**Density and mean nearest-neighbour distance of crystals that contain chlorine: calculated values**

The table lists the density and mean nearest-neighbour distance of 9 crystals that contain chlorine, calculated with PET-OMAD-S+D3(BJ) in UPET 0.3.1. The mean atomic mass is not a calculated result. It follows from the chemical formula.

\begin{tabular}{lrrrr}
\hline
crystal & structure & density (g/cm³) & mean atomic mass (u) & mean nearest-neighbour distance (Å) \\
\hline
AlClO & Pmmn & 3.03 & 26 & 2.00 \\
CsRbPb2Cl6 & P4/mmm & 4.11 & 85 & 3.00 \\
KAuCl4 & I4/mcm & 3.95 & 63 & 2.42 \\
Cs2NaLaCl6 & Fm-3m & 3.40 & 64 & 2.89 \\
CsRbBa2Cl6 & P4/mmm & 2.92 & 71 & 3.17 \\
CuCl & zinc blende & 4.60 & 49 & 2.26 \\
SiPbCl6 & P312 & 3.32 & 56 & 2.30 \\
Mg2BrCl3 & P-6m2 & 2.54 & 39 & 2.42 \\
CaCl2 & fluorite & 2.63 & 37 & 2.83 \\
\hline
\end{tabular}

The extremes of mean nearest-neighbour distance are 3.17 Å for CsRbBa2Cl6 and 2.00 Å for AlClO. Sorting by mean atomic mass shows a tendency: a higher mean atomic mass is usually paired with a larger mean nearest-neighbour distance. One exception is SiPbCl6 against CaCl2: SiPbCl6 has the higher mean atomic mass (56 u against 37 u), yet its mean nearest-neighbour distance is smaller (2.30 Å against 2.83 Å).